### Tungsten vacancies: calculated defect formation energy, outward shift of the neighbours, maximum shift of a host atom and density of states near the Fermi level

The following table summarizes calculated defect formation energy, outward shift of the neighbours, maximum shift of a host atom and density of states near the Fermi level for 9 tungsten vacancies. The calculations employed r2SCAN as implemented in the unnamed plane-wave code.

```
crystal,crystal structure,defect,defect formation energy (eV),mean outward shift of neighbours (Å),max. shift of a host atom (Å),DOS within 0.4 eV of the Fermi level (states/eV per atom)
WMoSi4,Cmmm,"W vacancy, cell of 47 atoms",3.46,-0.1,0.07,0.08
W3MoSi8,C2/m,"W vacancy (site 1 of 2), cell of 35 atoms",3.28,0.0,0.08,0.09
WGe2,I4/mmm,"W vacancy, cell of 47 atoms",1.24,0.0,0.05,0.18
RuWN,P4/nmm,"W vacancy, cell of 23 atoms",-1.19,0.0,0.82,0.49
Ni3W2Si,P6_3/mmc,"W vacancy, cell of 35 atoms",3.06,0.0,0.06,0.85
WMo3N4,P-3m1,"W vacancy, cell of 31 atoms",-0.83,0.0,0.11,0.37
HfNbW2C3,R3m,"W vacancy (6-fold site), cell of 27 atoms",2.73,0.0,0.12,0.38
TaWN2,P-6m2,"W vacancy, cell of 35 atoms",-2.70,0.1,0.13,0.18
WSnO4,I4_1md,"W vacancy, cell of 23 atoms",0.74,0.3,0.45,0.20
```

The data indicate an inverse tendency: where the maximum shift of a host atom is larger, the defect formation energy is mostly lower. A counterexample is given by the W vacancy in W3MoSi8 and the W vacancy in WGe2. With a maximum shift of a host atom of 0.08 Å, the W vacancy in W3MoSi8 exceeds the W vacancy in WGe2 (0.05 Å) in this respect, but its defect formation energy, 3.28 eV, is higher than the 1.24 eV found for the W vacancy in WGe2. Averaged over the 3 crystals that contain nitrogen, the defect formation energy is -1.57 eV. The other crystals average 2.42 eV. The highest defect formation energy in the table, 3.46 eV, belongs to the W vacancy in WMoSi4, and the lowest, -2.70 eV, to the W vacancy in TaWN2.

The energies listed correspond to neutral defects, with the pure elements serving as the reservoir for exchanged atoms.